Calculations with PBE, performed in VASP 6.6.1, provide the band gap and volume per atom of the 9 crystals that contain lead shown below. No calculation is involved in the mean atomic mass, which is obtained from the formula of each crystal.

| crystal | structure | band gap (eV) | mean atomic mass (u) | volume per atom (Å³) |
|---|---|---|---|---|
| PbB4 | P1 | 0.00 | 50.09 | 15.66 |
| Rb2PbS2 | P6/mmm | 0.00 | 88.45 | 49.11 |
| SnPb5O6 | P4mm | 1.49 | 104.23 | 22.11 |
| PbO | Pmmn | 1.81 | 111.60 | 23.17 |
| PbO | NiAs type | 0.18 | 111.60 | 17.88 |
| PbS | P3_212 | 0.24 | 119.63 | 30.39 |
| PbSe | P6_3mc | 0.73 | 143.09 | 31.25 |
| Pb2Cl | cubic Laves | 0.00 | 149.95 | 32.13 |
| AgPb2 | I4/mmm | 0.00 | 174.09 | 26.95 |

No clear relation between the band gap and the volume per atom is apparent in this table. For the 3 crystals that contain oxygen, the mean band gap comes to 1.16 eV, whereas the other crystals average 0.16 eV.